Let's start with the table. It has 6 films with (11-20) faces, and the electron affinity, ionisation energy and band gap for each come from calculations with r2SCAN in the unnamed plane-wave code. One thing to keep in mind: the structures were relaxed beforehand with a different method, PBE.

| crystal | crystal structure | film | electron affinity (eV) | ionisation energy (eV) | band gap (eV) |
|---|---|---|---|---|---|
| Cs4PBr(11-20) | R-3m | 9.4 Å | 1.5 | 1.773 | 0.248 |
| In4P3N(11-20) | R3m | 4.1 Å | 3.8 | 5.666 | 1.888 |
| KSbO3(11-20) | R-3 | 8.2 Å | 3.8 | 6.551 | 2.703 |
| ZnCdTeSe(11-20) | R3m | 19.7 Å | 4.2 | 5.686 | 1.454 |
| GaIn4Sb5(11-20) | R3m | 7.0 Å | 4.3 | 4.814 | 0.479 |
| AlGaPN(11-20) | R3m | 8.7 Å | 4.4 | 4.824 | 0.400 |

The electron affinity spans from 1.5 eV for Cs4PBr(11-20) up to 4.4 eV for AlGaPN(11-20). If you try to match electron affinity against band gap, nothing systematic comes out here.